The table lists the defect formation energy, maximum shift of a host atom and outward shift of the neighbours of 10 sulfur vacancies, calculated with PET-OMat-S in UPET 0.3.1.

| crystal | crystal structure | defect | defect formation energy (eV) | max. shift of a host atom (Å) | mean outward shift of neighbours (Å) |
|---|---|---|---|---|---|
| BaNa2S2 | P-3m1 | S vacancy, cell of 29 atoms | 4.3 | 0.088 | 0.0 |
| TaNbWSe4S2 | – | S vacancy (next to 2 Ta and 1 W), sheet, cell of 26 atoms | 3.1 | 0.121 | 0.0 |
| Co3Sn2S2 | R-3m | S vacancy, cell of 27 atoms | 2.4 | 0.198 | 0.0 |
| GaS | – | S vacancy, sheet, cell of 35 atoms | 2.7 | 0.252 | -0.2 |
| TiSeS | – | S vacancy, sheet, cell of 35 atoms | 1.7 | 0.435 | 0.4 |
| Al2CuS4 | – | S vacancy (next to 3 Cu), sheet, cell of 27 atoms | 0.2 | 0.542 | 0.5 |
| Cd3SeS2 | P31m | S vacancy (site 2 of 2), cell of 35 atoms | 2.5 | 0.623 | -0.2 |
| KS | P-62m | S vacancy (site 1 of 2), cell of 35 atoms | 0.9 | 0.883 | -0.9 |
| MgIn4HgS8 | F-43m | S vacancy (next to 1 Hg and 3 In), cell of 27 atoms | 1.1 | 1.525 | -0.3 |
| CrAuS2 | R-3m | S vacancy, cell of 31 atoms | 2.1 | 1.819 | -0.5 |

Crystals with a larger maximum shift of a host atom mostly had a lower defect formation energy. One exception was the S vacancy in CrAuS2: its maximum shift of a host atom was larger than that of the S vacancy in Al2CuS4 (1.819 Å against 0.542 Å), yet its defect formation energy was higher (2.1 eV against 0.2 eV). Only neutral defects were considered, with energies for atoms exchanged with the pure elements.